For this entry we calculated the outward shift of the neighbours and maximum shift of a host atom of 8 lead vacancies in crystals that contain tellurium, using PBEsol as implemented in Quantum ESPRESSO.

```
crystal	crystal structure	defect	mean outward shift of neighbours (Å)	max. shift of a host atom (Å)
PbTe	rock salt	Pb vacancy, cell of 31 atoms	0.007	0.039
Pb4Te2SeS	Pmm2	Pb vacancy (site 3 of 4), cell of 31 atoms	-0.034	0.199
MgPb2Te2Se	P3m1	Pb vacancy (next to 6 Te), cell of 23 atoms	-0.050	0.211
SnPbTeS	R3m	Pb vacancy, cell of 27 atoms	0.081	0.250
Pb3TeSe2	P2/m	Pb vacancy (site 4 of 4), cell of 23 atoms	0.040	0.216
Pb5TeS4	I4/m	Pb vacancy (next to 4 S and 2 Te), cell of 29 atoms	0.028	0.365
Sn2PbTe2Se	P3m1	Pb vacancy, cell of 23 atoms	0.052	0.218
SnPb4TeSe4	R3m	Pb vacancy (site 2 of 4), cell of 29 atoms	0.089	0.174
```

As far as this table goes, the maximum shift of a host atom and the outward shift of the neighbours are not related in any obvious way. The maximum shift of a host atom ranges from 0.039 Å for the Pb vacancy in PbTe up to 0.365 Å for the Pb vacancy in Pb5TeS4.